## Results for point defects in crystals that contain platinum: maximum shift of a host atom and defect formation energy

The following table lists 7 point defects in crystals that contain platinum together with their maximum shift of a host atom and defect formation energy, values that were obtained from MACE-MPA-0 calculations carried out in MACE 0.3.16.

```
crystal     crystal structure                                                      defect  max. shift of a host atom (Å)  defect formation energy (eV)
Y2ZnPt                 P4/mmm                            O interstitial, cell of 33 atoms                            0.4                         -4.31
ThPt2Si2               P4/nmm                           Si interstitial, cell of 31 atoms                            1.0                          2.90
CaPtO3                   Cmcm                                Pt vacancy, cell of 29 atoms                            0.5                          3.18
PtSnS4                   Imma                          S-on-Pt antisite, cell of 24 atoms                            0.1                          2.93
ZnAl2Ga2Pt                R3m           Pt-on-Ga antisite (4-fold site), cell of 24 atoms                            0.2                         -0.62
Pt                        fcc                            O interstitial, cell of 28 atoms                            0.3                          1.66
NiPtSi2                    Pm  Si vacancy (next to 2 Ni, 4 Pt and 4 Si), cell of 23 atoms                            0.2                          0.90
```

No clear relation between the maximum shift of a host atom and the defect formation energy emerges from these results. Within this set, the Si interstitial in ThPt2Si2 has the largest maximum shift of a host atom, at 1.0 Å, whereas the S-on-Pt antisite in PtSnS4 has the smallest maximum shift of a host atom, at 0.1 Å. Each defect is neutral, and its energy is calculated for atoms exchanged with the pure elements.